**Computed elastic constant C13, heat capacity at 300 K and density of states near the Fermi level of crystals of the CsCl type**

Here we turn to 6 crystals of the CsCl type. Their elastic constant C13, heat capacity at 300 K and density of states near the Fermi level, as listed in the table, come from calculations with PBEsol performed in Quantum ESPRESSO.

```
crystal,C13 (GPa),isobaric heat capacity at 300 K (J/(K·mol of atoms)),DOS within 0.2 eV of the Fermi level (states/eV per atom)
YZn,37.08,25.3,1.140
AlRu,130.12,22.9,0.778
BaCd,11.06,25.8,0.723
YCu,51.78,25.1,0.578
CaTl,15.46,25.4,0.471
AlNi,86.57,23.0,0.409
```

The elastic constant C13 ranges from 11.06 GPa for BaCd to 130.12 GPa for AlRu. Sorted by elastic constant C13, the crystals fall in exactly the reverse order of that obtained by sorting them by heat capacity at 300 K.